**Formation energy and bulk modulus of crystals that contain silicon**

The table lists the formation energy and bulk modulus of 8 crystals that contain silicon, calculated with MACE-MPA-0 in MACE 0.3.16.

\begin{tabular}{lrrr}
\hline
crystal & structure & formation energy (eV/atom) & bulk modulus (GPa) \\
\hline
Si11Ge3C2 & Cm & 0.202 & 72.8 \\
CoAuSi2 & Pmn2\_1 & -0.139 & 157.2 \\
Cr3FeSi4 & R3 & -0.353 & 167.6 \\
Co5Ir3Si8 & Cm & -0.581 & 177.8 \\
AlPd2Si2 & P-3m1 & -0.424 & 124.5 \\
ZrHfSiGe & P4/mmm & -0.643 & 108.7 \\
Co3RuSi8 & Cmmm & -0.419 & 173.1 \\
TiIrSi2 & Pmc2\_1 & -0.528 & 165.7 \\
\hline
\end{tabular}

The bulk modulus and the formation energy show no clear relation in this table. Co5Ir3Si8 has the highest bulk modulus in the table, 177.8 GPa, and Si11Ge3C2 the lowest, 72.8 GPa.